# Gap between filled and empty levels and maximum atomic spin moment for point defects in crystals that contain indium: calculated values

The table below lists gap between filled and empty levels and maximum atomic spin moment for 7 point defects in crystals that contain indium, all calculated with r2SCAN+rVV10 in the unnamed plane-wave code. Before these calculations, the crystal structures were relaxed with a different method, PBEsol.

```
crystal    crystal structure                                      defect  gap between filled and empty levels (eV)  max. spin moment of an atom (μB)
AlGaIn2N4               P2_1                  Fe-doped, cell of 32 atoms                                       0.9                              3.57
Ga3In4As7                R3m  In vacancy (site 2 of 4), cell of 41 atoms                                       0.0                              0.14
GaInP2                 P-4m2                 P vacancy, cell of 31 atoms                                       0.0                              0.08
InAs                wurtzite                  Fe-doped, cell of 36 atoms                                       0.2                              3.46
ScGaIn2O6                 R3                  Hg-doped, cell of 40 atoms                                       0.0                              0.15
Al2GaInO6                 Cm                  Pb-doped, cell of 40 atoms                                       0.1                              0.14
GaInO3                    Cm  Ga vacancy (4-fold site), cell of 29 atoms                                       0.2                              0.68
```

The largest maximum atomic spin moment in the table belongs to Fe-doped AlGaIn2N4 (3.57 μB), the smallest to the P vacancy in GaInP2 (0.08 μB). As a rule, crystals with a larger gap between filled and empty levels here also have a larger maximum atomic spin moment, though not every pair follows it. Look at Pb-doped Al2GaInO6 and Hg-doped ScGaIn2O6 to see that the rule is not strict: Pb-doped Al2GaInO6 has a larger gap between filled and empty levels (0.1 eV against 0.0 eV), but a smaller maximum atomic spin moment (0.14 μB against 0.15 μB). Taking the 3 crystals that contain oxygen on their own gives a mean maximum atomic spin moment of 0.32 μB, against 1.81 μB for the others.